### Summary of formation energy, lattice parameter a and density for crystals of space group P3m1 that contain tin

For 6 crystals of space group P3m1 that contain tin, the formation energy, lattice parameter a and density were calculated with rSCAN, using VASP. The results are given in the table below. No calculation was needed for the mean atomic mass, since it follows from the formula.

| crystal | formation energy (eV/atom) | a (Å) | density (g/cm³) | mean atomic mass (u) |
|---|---|---|---|---|
| Ge3Sn2C7 | 1.045 | 3.0548 | 5.8 | 44.9 |
| Si7Ge3Sn2 | 0.122 | 3.9979 | 3.9 | 54.3 |
| SiGe5Sn2 | 0.082 | 4.1607 | 5.1 | 78.6 |
| Si4Ge7Sn5 | 0.128 | 4.1639 | 4.9 | 75.9 |
| Ge3Sn | 0.069 | 4.1694 | 5.4 | 84.1 |
| Si4Sn5Pb7 | 0.321 | 4.5289 | 6.6 | 134.8 |

In most cases, a higher mean atomic mass goes together with a larger lattice parameter a. One exception: SiGe5Sn2 has a higher mean atomic mass than Si4Ge7Sn5 (78.6 u against 75.9 u), while the lattice parameter a of SiGe5Sn2 is smaller (4.1607 Å against 4.1639 Å). At the upper end of the lattice parameter a values is Si4Sn5Pb7, with 4.5289 Å. At the lower end is Ge3Sn2C7, with 3.0548 Å.